Crystals that contain strontium and their calculated formation energies

Listed below are the formation energies of 7 crystals that contain strontium. The numbers come from calculations with PBE as the method and GPAW 26.7.0 as the code. The mean atomic mass is given for reference and is obtained from the formula alone.

```
crystal      structure  mean atomic mass (u)  formation energy (eV/atom)
SrZrO3            Imma                  45.4                       -3.30
BaSr3Zr4O12         Pm                  47.9                       -3.29
SrCeO3            P3m1                  55.1                       -3.08
SrRuO3          P4/mmm                  47.3                       -1.74
SrAl4PbTe8        P422                 101.7                       -0.64
Sr2Hg2TeC          P-6                 119.3                       -0.05
SrCaRe2Bi4        P4mm                 167.0                        0.10
```

- In the formation energy column, the top value is found for SrCaRe2Bi4 and the bottom value for SrZrO3, 0.10 eV/atom and -3.30 eV/atom respectively.
- In most pairs of crystals, the one with the higher mean atomic mass also has the higher formation energy.
- The mean atomic mass of BaSr3Zr4O12 is higher than that of SrRuO3, 47.9 u compared with 47.3 u, and still its formation energy is lower: -3.29 eV/atom for BaSr3Zr4O12, -1.74 eV/atom for SrRuO3.
- BaSr3Zr4O12 and SrRuO3 have nearly the same mean atomic mass, 47.9 u and 47.3 u, but clearly different formation energy: -3.29 eV/atom against -1.74 eV/atom.